### Mean nearest-neighbour distance, formation energy and shear modulus across crystals that contain cobalt

Values for mean nearest-neighbour distance, formation energy and shear modulus of 6 crystals that contain cobalt come from PET-OMat-S calculations run in UPET 0.3.1.

\begin{tabular}{lrrr}
\hline
crystal & mean nearest-neighbour distance (Å) & formation energy (eV/atom) & shear modulus (GPa) \\
\hline
Co3PtSi8 (C2/m) & 2.326 & -0.453 & 49.7 \\
CoGe (P2\_13) & 2.379 & -0.211 & 71.1 \\
Co4NiPd3 (Amm2) & 2.528 & 0.056 & 72.3 \\
Al2CoIr (Heusler) & 2.550 & -0.791 & 89.0 \\
CoRu3Si3Ge (Pm) & 2.401 & -0.443 & 93.1 \\
FeCoB2 (Pbcm) & 1.975 & -0.357 & 130.2 \\
\hline
\end{tabular}

Co4NiPd3 has the highest formation energy (0.056 eV/atom), Al2CoIr the lowest (-0.791 eV/atom). I see no consistent link between the mean nearest-neighbour distance and the formation energy in these data.